Calculated maximum zone-centre phonon frequency without LO shift and density across crystals of four elements

This table gathers 21 crystals of four elements and gives the maximum zone-centre phonon frequency without LO shift and density of each, as SevenNet-l3i5 predicts them in SevenNet.

| crystal | structure | max. phonon at Γ, no LO shift (cm⁻¹) | density (g/cm³) |
|---|---|---|---|
| AlAgSb4O12 | P2/m | 667 | 6.078 |
| SrSn2PbO6 | I-42m | 697 | 7.519 |
| ZnPbTeSe | R3m | 178 | 6.679 |
| Sr2ReGeO6 | P-3m1 | 631 | 6.402 |
| AlGa2InS6 | R3 | 343 | 4.041 |
| Zr2TiWSi4 | Pm | 430 | 6.800 |
| TiVCN | P4/mmm | 629 | 5.539 |
| MoGeH2O6 | R-3 | 1280 | 5.249 |
| MnZnTeO | P3m1 | 468 | 5.199 |
| YScInN3 | I4mm | 562 | 6.076 |
| Hf3Ta3C2N | P3 | 495 | 13.704 |
| TiSiPb2O6 | P4/mmm | 715 | 8.468 |
| TaNbAsP | Cm | 353 | 9.270 |
| KYTi2O6 | Amm2 | 750 | 4.369 |
| TaSi7Ge4C4 | P3m1 | 836 | 4.916 |
| MgCd3Cu2O6 | P3m1 | 508 | 5.742 |
| YScInN3 | Imm2 | 525 | 6.100 |
| KScSn2O6 | P4/mmm | 822 | 5.256 |
| NbGaCd2O6 | P4/mmm | 756 | 6.421 |
| ZnAlCuAs2 | Pmmm | 260 | 4.963 |
| RbTeSeO6 | Imma | 544 | 4.906 |

We find no obvious pattern linking the density to the maximum zone-centre phonon frequency without LO shift across the table. TaSi7Ge4C4 and ZnAlCuAs2 have nearly the same density, 4.916 g/cm³ and 4.963 g/cm³, but clearly different maximum zone-centre phonon frequencies without LO shift, 836 cm⁻¹ and 260 cm⁻¹. No crystal here has a density above that of Hf3Ta3C2N, 13.704 g/cm³, and none falls below that of AlGa2InS6, 4.041 g/cm³.